Mean nearest-neighbour distance, minimum direct gap and effective hole mass, computed for crystals that contain lithium

Here are 15 crystals that contain lithium, and for each one we've got the mean nearest-neighbour distance, minimum direct gap and effective hole mass, computed with r2SCAN using the unnamed code.

<table>
<tr><th>crystal</th><th>mean nearest-neighbour distance (Å)</th><th>minimum direct gap (eV)</th><th>hole mass (mₑ)</th></tr>
<tr><td>LiAgCl2 (Pmn2_1)</td><td>2.405</td><td>2.874</td><td>2.130</td></tr>
<tr><td>CsLiTaNbO6 (R3m)</td><td>1.999</td><td>3.266</td><td>1.753</td></tr>
<tr><td>LiTaO3 (R-3c)</td><td>1.968</td><td>3.837</td><td>1.728</td></tr>
<tr><td>Li3PS4 (Pmn2_1)</td><td>2.181</td><td>3.171</td><td>1.424</td></tr>
<tr><td>Li3PS4 (I-42m)</td><td>2.201</td><td>3.272</td><td>1.379</td></tr>
<tr><td>LiTaTeO6 (Imma)</td><td>1.990</td><td>3.699</td><td>1.343</td></tr>
<tr><td>Li2La2Si3O10 (I4/mmm)</td><td>1.834</td><td>4.252</td><td>1.272</td></tr>
<tr><td>LiScO2 (R-3m)</td><td>1.854</td><td>4.412</td><td>1.175</td></tr>
<tr><td>Li3VTe4 (P-43m)</td><td>2.605</td><td>1.344</td><td>1.122</td></tr>
<tr><td>Ca3LiMgB3N6 (R-3m)</td><td>1.720</td><td>3.215</td><td>0.814</td></tr>
<tr><td>LiMg2GaS4 (I-42m)</td><td>2.348</td><td>3.857</td><td>0.754</td></tr>
<tr><td>NaLiIn2Se4 (C222_1)</td><td>2.604</td><td>1.971</td><td>0.688</td></tr>
<tr><td>NaLiIn4Ag2S8 (C2)</td><td>2.496</td><td>1.635</td><td>0.659</td></tr>
<tr><td>NaLiGa2Se4 (C222_1)</td><td>2.465</td><td>2.428</td><td>0.653</td></tr>
<tr><td>LiAgB2Te4 (I-4)</td><td>2.413</td><td>1.709</td><td>0.312</td></tr>
</table>

Mean nearest-neighbour distance and minimum direct gap mostly pull in opposite directions in this table. LiMg2GaS4 and Ca3LiMgB3N6 don't follow the trend. The mean nearest-neighbour distance of LiMg2GaS4 is 2.348 Å, that of Ca3LiMgB3N6 1.720 Å, yet LiMg2GaS4 has the larger minimum direct gap: 3.857 eV against 3.215 eV. The largest minimum direct gap in the table belongs to LiScO2, at 4.412 eV, and the smallest to Li3VTe4, at 1.344 eV.